A look at crystals that contain niobium through their volume per atom and density

None of the numbers in this table were measured. They are the volume per atom and density of 17 crystals that contain niobium, computed with PBEsol in Quantum ESPRESSO. The mean atomic mass in the table is not a result of the calculations. It follows directly from the chemical formula.

| crystal | mean atomic mass (u) | volume per atom (Å³) | density (g/cm³) |
|---|---|---|---|
| TiNbO4 (Pmn2_1) | 34.13 | 11.0 | 5.1 |
| TaNbP2O10 (P4mm) | 35.41 | 11.9 | 4.9 |
| Nb2O5 (Pmmn) | 37.97 | 13.9 | 4.5 |
| K2TaNbO6 (R3m) | 44.80 | 12.7 | 5.9 |
| NbAl2 (Fddd) | 48.96 | 16.8 | 4.8 |
| Mg2NbBiN4 (I-4m2) | 50.82 | 12.0 | 7.0 |
| Nb4C3N (Pm-3m) | 52.71 | 10.9 | 8.1 |
| NbMo2N3 (P6_3/mmc) | 54.47 | 10.0 | 9.0 |
| NbRuW2O8 (Cmmm) | 57.47 | 11.0 | 8.7 |
| TiTaNbN3 (P3m1) | 60.62 | 10.1 | 10.0 |
| Nb3Al2WC2 (P3m1) | 67.57 | 14.0 | 8.0 |
| TiNb3Al4Ru8 (R-3m) | 77.69 | 14.2 | 9.1 |
| NbW2CN2 (P3m1) | 83.44 | 10.4 | 13.4 |
| HfTa2NbC4 (R3m) | 85.17 | 11.2 | 12.6 |
| ZrNb3 (Cmmm) | 92.49 | 18.5 | 8.3 |
| Nb6GaPb (Pm-3) | 104.29 | 17.7 | 9.8 |
| TaNbW4 (Cmmm) | 168.20 | 16.2 | 17.2 |

As a rule of thumb, the mean atomic mass follows the density here. A crystal whose density is higher mostly has a mean atomic mass that is higher. Compare TiTaNbN3 and ZrNb3: the density is higher for TiTaNbN3 (10.0 g/cm³, against 8.3 g/cm³), while the mean atomic mass is lower (60.62 u, against 92.49 u). Heavier atoms would normally point to a higher density, but ZrNb3 is less dense than TiTaNbN3 all the same. Its atoms simply take up more space, 18.5 Å³ each rather than 10.1 Å³. The 4 crystals that contain tungsten have a mean density of 11.8 g/cm³, while the rest average 7.6 g/cm³.